## Computed outward shift of the neighbours, defect formation energy and maximum shift of a host atom for point defects in crystals that contain boron

The table lists the outward shift of the neighbours, defect formation energy and maximum shift of a host atom of 8 point defects in crystals that contain boron. All values come from calculations with SevenNet-0 in SevenNet.

```
crystal  crystal structure                                           defect  mean outward shift of neighbours (Å)  defect formation energy (eV)  max. shift of a host atom (Å)
ReB2              P6_3/mmc               B-on-Re antisite, cell of 54 atoms                                 0.019                          5.65                          0.210
CaB6                 Pm-3m                      B vacancy, cell of 55 atoms                                 0.015                          2.32                          0.101
EuB6                 Pm-3m                     Eu vacancy, cell of 27 atoms                                −0.002                          4.17                          0.003
WMoB4                  R3m        B vacancy (site 3 of 4), cell of 23 atoms                                −0.029                          0.44                          0.032
ThRu2B2               Fddd                      B vacancy, cell of 29 atoms                                −0.245                          1.26                          0.392
CuBS2                I-42d               B-on-Cu antisite, cell of 32 atoms                                −0.251                          1.88                          0.251
In2BP2N               P3m1  N-on-P antisite (4-fold site), cell of 24 atoms                                −0.294                          0.07                          0.431
GaB3P4               P-43m                     Ga vacancy, cell of 31 atoms                                −0.304                          0.75                          0.304
```

The B-on-Re antisite in ReB2 shows the largest outward shift of the neighbours in the table, at 0.019 Å, while the Ga vacancy in GaB3P4 shows the smallest outward shift of the neighbours, at −0.304 Å. In most pairs of crystals, the one with the larger outward shift of the neighbours also has the higher defect formation energy. Against the trend, the defect formation energy of the B vacancy in WMoB4 is lower than that of the B-on-Cu antisite in CuBS2, 0.44 eV against 1.88 eV, although its outward shift of the neighbours is larger, −0.029 Å against −0.251 Å. All defects carry no charge. Their energies assume that atoms are exchanged with the pure elements.